### Calculated minimum optical phonon frequency and elastic constant C11 for crystals of space group P3m1

The table gives calculated values of the minimum optical phonon frequency and elastic constant C11 for 11 crystals of space group P3m1. The calculations were done in UPET 0.3.1 with PET-OMat-S+D3(BJ).

```
crystal      min. optical phonon at Γ (cm⁻¹)  C11 (GPa)
Ca2BiI                                  45.2         40
MgMnTe2                                 30.4         55
Ga2TeSe                                 20.0         79
Si6GeSn5                                28.9         95
AlGa2In3As6                             27.7        101
V2Sn2SeS7                               20.0        114
ZrTiSe2S2                               35.4        116
ZnCdO2                                  67.0        138
PtSn2SeS5                               26.9        141
Al3Ga3AsP5                              45.9        147
Mo4Te3Se4S                              18.0        160
```

Of the crystals in the table, ZnCdO2 has the highest minimum optical phonon frequency, at 67.0 cm⁻¹, and Mo4Te3Se4S has the lowest minimum optical phonon frequency, at 18.0 cm⁻¹. Comparing the elastic constant C11 with the minimum optical phonon frequency does not show a clear pattern in this table. For the crystals that contain selenium, 5 in total, the mean minimum optical phonon frequency is 24.1 cm⁻¹. For the rest it is 40.9 cm⁻¹.